The table below gives calculated shear modulus, elastic constant C44, elastic constant C12 and Poisson's ratio for 11 crystals of space group P-6m2, obtained with PET-OMAD-S as implemented in UPET.

| crystal | shear modulus (GPa) | C44 (GPa) | C12 (GPa) | Poisson's ratio |
|---|---|---|---|---|
| TiMo3N4 | 204.0 | 213.7 | 181.16 | 0.235 |
| NbMo2CN2 | 191.7 | 196.0 | 191.76 | 0.255 |
| Ta3MoN4 | 191.2 | 183.0 | 191.33 | 0.254 |
| VMo3N4 | 159.1 | 141.7 | 189.27 | 0.293 |
| ZrMoC2 | 150.9 | 131.6 | 150.13 | 0.265 |
| Zr3MoN4 | 124.9 | 121.9 | 164.86 | 0.289 |
| CuIr3 | 151.1 | 109.7 | 185.17 | 0.287 |
| TaNb5C6 | 114.2 | 71.8 | 148.80 | 0.310 |
| Pd2SnBi | 25.1 | 47.2 | 95.58 | 0.388 |
| SiGe | 46.3 | 40.0 | 49.15 | 0.245 |
| Na2ZrWS4 | 36.0 | 32.7 | 54.92 | 0.275 |

There is a broad tendency for a higher elastic constant C12 to go with a higher shear modulus. One counter-example is Ta3MoN4, whose elastic constant C12 of 191.33 GPa is higher than the 181.16 GPa of TiMo3N4. Even so, its shear modulus is lower, at 191.2 GPa compared with 204.0 GPa.